### Results for crystals with the rock-salt structure: Fermi velocity, bulk modulus and volume per atom

This table gives the Fermi velocity, bulk modulus and volume per atom of 12 crystals with the rock-salt structure. All values were calculated with r2SCAN using the unnamed code.

```
crystal  mean Fermi velocity (×10⁵ m/s)  bulk modulus (GPa)  volume per atom (Å³)
YTe                               7.999                  66                29.298
InSb                              9.639                  55                28.225
InSe                              8.456                  58                25.164
GaSb                             11.588                  64                23.664
ThS                               6.204                 123                23.445
GaSe                              9.725                  66                20.466
GaAs                              9.379                  84                18.886
GaS                               8.693                  78                17.748
ThN                               7.360                 186                17.270
GaP                               8.128                  99                16.762
NbP                               7.372                 177                16.255
SnN                               8.404                 148                14.294
```

GaSb has the highest Fermi velocity in the table, at 11.588 ×10⁵ m/s, while the lowest Fermi velocity, 6.204 ×10⁵ m/s, belongs to ThS. Crystals with a higher Fermi velocity tend to have a lower bulk modulus, although the trend is not without exceptions. The tendency does not hold for GaSe and InSe. The Fermi velocity of GaSe is higher (9.725 ×10⁵ m/s, against 8.456 ×10⁵ m/s for InSe). Its bulk modulus is higher (66 GPa, against 58 GPa). A similar departure occurs for GaAs relative to YTe: the Fermi velocity is higher for GaAs (9.379 ×10⁵ m/s versus 7.999 ×10⁵ m/s), but the bulk modulus is higher for GaAs (84 GPa versus 66 GPa). A similar Fermi velocity does not imply a similar bulk modulus, as InSe and SnN show: their Fermi velocities are 8.456 ×10⁵ m/s and 8.404 ×10⁵ m/s, their bulk moduli 58 GPa and 148 GPa. The 5 crystals that contain gallium have a mean Fermi velocity of 9.503 ×10⁵ m/s, compared with 7.919 ×10⁵ m/s for the others.